Results for crystals that contain copper: density and volume per atom

We calculate density and volume per atom for 10 crystals that contain copper with PBE+D3, using Quantum ESPRESSO, and list them below. The calculations do not produce the mean atomic mass. The formula determines it.

```json
[
  {"crystal": "CdCuSb (half-Heusler)", "density (g/cm³)": 8.0, "volume per atom (Å³)": 20.714, "mean atomic mass (u)": 99.2},
  {"crystal": "CuCl (wurtzite)", "density (g/cm³)": 4.3, "volume per atom (Å³)": 19.145, "mean atomic mass (u)": 49.5},
  {"crystal": "Cu2O (Pn-3m)", "density (g/cm³)": 6.1, "volume per atom (Å³)": 12.899, "mean atomic mass (u)": 47.7},
  {"crystal": "AlCuO2 (P6_3/mmc)", "density (g/cm³)": 5.1, "volume per atom (Å³)": 10.050, "mean atomic mass (u)": 30.6},
  {"crystal": "Cu3Au (Cu3Au type)", "density (g/cm³)": 12.6, "volume per atom (Å³)": 12.804, "mean atomic mass (u)": 96.9},
  {"crystal": "CaCuO2 (P4/mmm)", "density (g/cm³)": 4.8, "volume per atom (Å³)": 11.694, "mean atomic mass (u)": 33.9},
  {"crystal": "MgCuSb (half-Heusler)", "density (g/cm³)": 6.0, "volume per atom (Å³)": 19.401, "mean atomic mass (u)": 69.9},
  {"crystal": "Cu3As (Cu3Au type)", "density (g/cm³)": 8.8, "volume per atom (Å³)": 12.513, "mean atomic mass (u)": 66.4},
  {"crystal": "SrCuSb (half-Heusler)", "density (g/cm³)": 6.0, "volume per atom (Å³)": 25.185, "mean atomic mass (u)": 91.0},
  {"crystal": "AlCu (P4/mmm)", "density (g/cm³)": 5.8, "volume per atom (Å³)": 12.874, "mean atomic mass (u)": 45.3}
]
```

At the top in volume per atom stands SrCuSb with 25.185 Å³, at the bottom AlCuO2 with 10.050 Å³. Crystals with a higher mean atomic mass tend to have a larger volume per atom as well. Exceptions exist, among them Cu3Au and CuCl. The mean atomic mass of Cu3Au is higher (96.9 u versus 49.5 u), while its volume per atom is smaller (12.804 Å³ versus 19.145 Å³). Cu3As and Cu2O likewise go against the tendency. The mean atomic mass of Cu3As is higher (66.4 u against 47.7 u), while its volume per atom is smaller (12.513 Å³ against 12.899 Å³ for Cu2O). Splitting the table gives a mean volume per atom of 21.767 Å³ for the 3 crystals that contain antimony and 13.140 Å³ for the rest.